Point defects in crystals that contain oxygen and their calculated defect formation energy, maximum shift of a host atom and maximum gap near the Fermi level

For 6 point defects in crystals that contain oxygen, the following table gives the defect formation energy, maximum shift of a host atom and maximum gap near the Fermi level as calculated with r2SCAN+rVV10 in VASP 6.6.1.

| crystal | crystal structure | defect | defect formation energy (eV) | max. shift of a host atom (Å) | max. gap near the Fermi level (eV) |
|---|---|---|---|---|---|
| NiH2O2 | P-3m1 | O vacancy, cell of 44 atoms | 3.7 | 1.056 | 1.979 |
| CrClO | Pmmn | O interstitial, cell of 25 atoms | 0.6 | 0.956 | 1.531 |
| CdH2O2 | P-3m1 | H vacancy, cell of 29 atoms | 2.9 | 0.367 | 1.868 |
| Hf2SiSnO8 | I-4m2 | Hf vacancy (8-fold site), cell of 23 atoms | 19.4 | 0.403 | 2.357 |
| GeSnO2 | P4/nmm | Ge vacancy, cell of 31 atoms | 0.8 | 0.232 | 0.839 |
| MgO | rock salt | He interstitial, cell of 33 atoms | 3.4 | 0.105 | 5.937 |

Where the maximum gap near the Fermi level is larger, the defect formation energy is mostly higher too. The tendency does not hold for the O interstitial in CrClO and the Ge vacancy in GeSnO2. With 1.531 eV against 0.839 eV, the O interstitial in CrClO has the larger maximum gap near the Fermi level, yet its defect formation energy is lower: 0.6 eV against 0.8 eV. Defect energies refer to neutral defects, with atoms exchanged with the pure elements.